Density of states near the Fermi level and volume per atom of crystals that contain nitrogen

This table gives calculated values of the density of states near the Fermi level and volume per atom for 14 crystals that contain nitrogen. The calculations used revPBE as implemented in SIESTA.

```
crystal,structure,DOS within 0.2 eV of the Fermi level (states/eV per atom),volume per atom (Å³)
Al3As2N,Imm2,0.024,18.675
Sc2TiAgN4,P-6m2,0.197,13.498
TiN,zinc blende,0.448,12.339
ZrN,rock salt,0.341,12.305
Sc3HfN4,Pm-3m,0.150,11.654
Ta2WN3,P-62m,0.505,11.529
ZrTaNb2N4,R3m,0.429,11.258
ZrTi2NbN4,P4mm,0.431,10.785
HfWMo2N4,P2/m,0.458,10.697
TiTaNb2N4,R3m,0.458,10.667
W4MoN5,P-6m2,0.586,10.440
TiWCN,R3m,0.345,10.341
Ti4MoN5,P-6m2,0.791,10.034
Cr4MoN5,P-6m2,0.739,8.639
```

Of the crystals in the table, Ti4MoN5 has the highest density of states near the Fermi level at 0.791 states/eV per atom, and Al3As2N has the lowest, at 0.024 states/eV per atom. The density of states near the Fermi level and the volume per atom broadly move in opposite directions: where the density of states near the Fermi level is higher, the volume per atom is mostly smaller. Ta2WN3 and TiWCN go against this tendency. The density of states near the Fermi level of Ta2WN3 is higher (0.505 states/eV per atom against 0.345 states/eV per atom), while its volume per atom is larger: 11.529 Å³ against 10.341 Å³.